Crystals of space group Amm2 compared by band gaps

Below are band gaps of 8 crystals of space group Amm2. None of the values is measured. They were computed in VASP with r2SCAN+rVV10. Structure relaxation used a different method: LDA. Unlike the other columns, the mean atomic mass is taken from the formula.

| crystal | band gap (eV) | mean atomic mass (u) |
|---|---|---|
| ZrHf2GeO8 | 3.3 | 54.1 |
| ZrHf2SiO8 | 4.0 | 50.4 |
| ZrHf2TiO8 | 3.2 | 52.0 |
| TiTa2CN2 | 0.0 | 75.0 |
| Ta2MoCN2 | 0.0 | 83.0 |
| Sc2ZrHfIn2Co4 | 0.0 | 82.5 |
| AlGa3Sb4 | 0.7 | 90.4 |
| TaNbW2Mo2 | 0.0 | 138.9 |

The trend is negative. A higher mean atomic mass usually comes with a smaller band gap. The trend fails for AlGa3Sb4 and TiTa2CN2. By mean atomic mass, AlGa3Sb4 is ahead: 90.4 u against 75.0 u. By band gap, the result is larger for AlGa3Sb4: 0.7 eV against 0.0 eV. Of the crystals listed, 3 contain oxygen. On average, their band gap is 3.5 eV. For the others it is 0.1 eV.